This table covers 8 point defects in crystals that contain titanium. The distance to the site's neighbours and maximum atomic spin moment shown for each were calculated with r2SCAN+rVV10, with the unnamed plane-wave code as the code.

| crystal | crystal structure | defect | mean distance to neighbours (Å) | max. spin moment of an atom (μB) |
|---|---|---|---|---|
| PbTiO3 | P4mm | Mn-doped, cell of 40 atoms | 1.886 | 2.48 |
| TiNiO3 | R-3 | Nb-doped, cell of 40 atoms | 2.009 | 1.64 |
| SrLiTiH6 | F-43m | Zn-doped, cell of 36 atoms | 1.838 | 0.67 |
| SrTiO3 | cubic perovskite | Ir-doped, cell of 40 atoms | 1.971 | 0.52 |
| Sr3Ti2O7 | I4/mmm | P-doped, cell of 48 atoms | 2.332 | 0.44 |
| CaTiO3 | Pnma | P-doped, cell of 40 atoms | 2.295 | 0.42 |
| CaTiGeO5 | C2/c | Ga-doped, cell of 32 atoms | 1.830 | 0.28 |
| TiO2 | Pnma | In-doped, cell of 24 atoms | 2.124 | 0.15 |

We see no clear link between the maximum atomic spin moment and the distance to the site's neighbours for these crystals. The distance to the site's neighbours is largest for P-doped Sr3Ti2O7 (2.332 Å) and smallest for Ga-doped CaTiGeO5 (1.830 Å).